VASP calculations at the PBE level were carried out for 10 crystals that contain cadmium, and the resulting density and volume per atom are tabulated below. No calculation is required for the mean atomic mass, which is determined by the formula.

```
crystal    structure  mean atomic mass (u)  density (g/cm³)  volume per atom (Å³)
BaCd3Se4       P-62m                  98.8            4.287                 38.27
Mg3Cd2Te3       R-3m                  85.1            4.297                 32.87
CdSe4           I4/m                  85.7            4.722                 30.12
MgCdTe3         R-3m                 103.9            4.790                 36.02
CdI        rock salt                 119.7            5.640                 35.23
Cd4SeS3       P4/mmm                  78.1            6.132                 21.15
ZnCd2Te3        R-3m                 112.2            6.438                 28.93
AlCd2       P6_3/mmc                  83.9            6.540                 21.31
MgCd5O6        P-3m1                  56.9            7.252                 13.02
VCd          WC type                  81.7            7.890                 17.19
```

- The density ranges from 4.287 g/cm³ for BaCd3Se4 to 7.890 g/cm³ for VCd.
- Crystals with a higher density tend to have a smaller volume per atom.
- This tendency is not followed by MgCdTe3 and Mg3Cd2Te3. Although MgCdTe3 has the higher density (4.790 g/cm³ against 4.297 g/cm³), its volume per atom is larger (36.02 Å³ against 32.87 Å³).
- A larger volume per atom is found for MgCdTe3 than for Mg3Cd2Te3, yet MgCdTe3 has the higher density. The reason lies in the mean atomic mass, which is 103.9 u for MgCdTe3 and 85.1 u for Mg3Cd2Te3. As density equals mean atomic mass over volume per atom, the heavier atoms of MgCdTe3 decide the comparison.